The following table summarizes the mean nearest-neighbour distance and density of 7 crystals that contain oxygen, as calculated with UPET 0.3.1 at the PET-MAD-S 1.6 level. The mean atomic mass was obtained from the formula and not from the calculations.

```
crystal             mean nearest-neighbour distance (Å)  density (g/cm³)  mean atomic mass (u)
MgBi2O5 (Cmcm)                                     2.13            6.979                  65.3
Sr2RuO4 (I4/mmm)                                   2.12            5.951                  48.6
K2HBrO (P2_1/m)                                    2.05            2.528                  35.0
Ba2NbBiO6 (P4/mmm)                                 2.25            7.116                  67.3
Si3GeO8 (P2/m)                                     1.79            4.827                  23.7
Ba4Ti2PtO10 (Cmce)                                 2.12            6.523                  58.8
Hg2O (Pn-3m)                                       2.22           10.268                 139.1
```

The largest mean nearest-neighbour distance in the table is found for Ba2NbBiO6 (2.25 Å), and the smallest for Si3GeO8 (1.79 Å). A tendency for the mean nearest-neighbour distance to be larger in crystals whose mean atomic mass is higher can be seen in the table. Contrary to this tendency, Hg2O has a higher mean atomic mass than Ba2NbBiO6 (139.1 u against 67.3 u), while its mean nearest-neighbour distance is smaller (2.22 Å against 2.25 Å).

Calculations of this kind do not establish whether all of these crystals can be made, and some of them exist only on paper.